### Crystals that contain tungsten: mean nearest-neighbour distances

Listed here are 11 crystals that contain tungsten with their mean nearest-neighbour distances, calculated at the r2SCAN level using VASP. The column of mean atomic masses is derived from the formulas alone.

| crystal | structure | mean nearest-neighbour distance (Å) | mean atomic mass (u) |
|---|---|---|---|
| Sr2CdWO6 | Imm2 | 2.11 | 56.75 |
| PtWMo2 | Amm2 | 2.79 | 142.71 |
| RuWN2 | Cc | 2.03 | 78.23 |
| WMoN2 | Cc | 2.16 | 76.95 |
| AgW3 | Immm | 2.69 | 164.85 |
| HfTiW4 | F-43m | 2.80 | 160.29 |
| WSiC2 | P6_3mc | 1.93 | 58.99 |
| AlWMo2 | Ama2 | 2.55 | 100.68 |
| WB | WC type | 2.27 | 97.33 |
| Zr2PdWSi4 | Pm | 2.55 | 73.13 |
| TiWSeS | P3m1 | 2.48 | 85.68 |

A higher mean atomic mass usually goes together with a larger mean nearest-neighbour distance in this table. Compared with Zr2PdWSi4, WB has a higher mean atomic mass, 97.33 u against 73.13 u. Its mean nearest-neighbour distance, however, is smaller: 2.27 Å for WB and 2.55 Å for Zr2PdWSi4. Of the crystals in the table, HfTiW4 has the largest mean nearest-neighbour distance (2.80 Å) and WSiC2 the smallest (1.93 Å).

Whether each of these crystals can actually be made is not shown by such calculations. Some are known only on paper.